Density of states near the Fermi level and Fermi velocity for crystals of three elements

Calculated values of density of states near the Fermi level and Fermi velocity for 11 crystals of three elements follow. Method: LAK. Program: VASP 6.6.1. Structures: relaxed with PBE before these calculations. Mean atomic mass: from the formula, not computed.

| crystal | DOS within 0.2 eV of the Fermi level (states/eV per atom) | mean atomic mass (u) | mean Fermi velocity (×10⁵ m/s) |
|---|---|---|---|
| Cd2AgAu (Heusler) | 0.245 | 132 | 14.85 |
| LiAgSn2 (P-3m1) | 0.357 | 88 | 9.84 |
| In2SbAs (C222) | 0.391 | 107 | 10.13 |
| Hf2TeN (Pmm2) | 0.394 | 125 | 4.11 |
| WMoN2 (P-3m1) | 0.429 | 77 | 7.50 |
| WMoN2 (Imm2) | 0.514 | 77 | 5.88 |
| ZrMoN2 (R-3m) | 0.524 | 54 | 4.70 |
| MgIrSb2 (R3m) | 0.525 | 115 | 5.38 |
| Ag2AuRu (Pmm2) | 0.612 | 128 | 4.14 |
| Fe2CoNi (P3m1) | 0.677 | 57 | 3.33 |
| Co2NiPd (P-6m2) | 0.958 | 71 | 3.38 |

The highest density of states near the Fermi level belongs to Co2NiPd, at 0.958 states/eV per atom. The lowest density of states near the Fermi level belongs to Cd2AgAu, at 0.245 states/eV per atom. Where the density of states near the Fermi level is higher, the Fermi velocity is usually lower. One case against the trend: for MgIrSb2 the density of states near the Fermi level is 0.525 states/eV per atom and the Fermi velocity is 5.38 ×10⁵ m/s, for Hf2TeN the density of states near the Fermi level is 0.394 states/eV per atom and the Fermi velocity is 4.11 ×10⁵ m/s. The higher density of states near the Fermi level here comes with the higher Fermi velocity.